# Results for crystals of three elements: volume per atom and density

The following 11 crystals of three elements are shown with volume per atom and density. The calculations used r2SCAN+D3(BJ) and were run in VASP 6.6.1. Unlike the other values, the mean atomic mass follows directly from the formula.

```
crystal,volume per atom (Å³),density (g/cm³),mean atomic mass (u)
AlB7N8 (P-6m2),9.83,2.3,13
Mg4SiGe (P4/mmm),20.90,2.6,33
HfMo3S8 (P-6m2),18.80,5.3,60
Sn5Se3S7 (P3m1),23.89,4.9,70
SnSeS (Cm),24.73,5.1,77
ZrIN (Pmmn),24.29,5.3,77
In4SeS3 (P3m1),27.24,4.8,79
HfPtS4 (C2/m),20.74,6.7,84
HfTeS (P2_1/m),27.59,6.8,113
Pt3TeSe5 (P3m1),21.43,9.5,123
BiSbTe3 (C2/m),33.90,7.0,143
```

Most pairs of crystals follow one pattern. The one with the higher mean atomic mass also has the larger volume per atom. An exception is HfPtS4. It has a higher mean atomic mass than Sn5Se3S7 (84 u and 70 u), yet a smaller volume per atom (20.74 Å³ and 23.89 Å³). The volume per atom ranges from 9.83 Å³ for AlB7N8 to 33.90 Å³ for BiSbTe3. Averaged over the 3 crystals that contain tellurium, the volume per atom is 27.64 Å³. For the others it is 21.30 Å³.